# Table of band gaps for crystals of three elements

The table lists the band gaps of 6 crystals of three elements, calculated with PBE in VASP 6.6.1. The crystal structures were relaxed beforehand with rev-vdW-DF2. No calculation lies behind the mean atomic mass. The formula fixes it.

| crystal | mean atomic mass (u) | band gap (eV) |
|---|---|---|
| Y2Ge2Te5 (P-3m1) | 106.8 | 0.914 |
| GeSb2Se4 (R3m) | 90.3 | 0.262 |
| GeSb2Te4 (R3m) | 118.1 | 0.227 |
| GeSb2S4 (R3m) | 63.5 | 0.190 |
| Au4GeC2 (R3m) | 126.4 | 0.000 |
| CdSnS2 (P4mm) | 73.8 | 0.000 |

The series GeSb2S4 0.190 eV, GeSb2Se4 0.262 eV, GeSb2Te4 0.227 eV changes one element down a group, but the band gap does not move consistently. Sorting by band gap gives no recognisable order in mean atomic mass.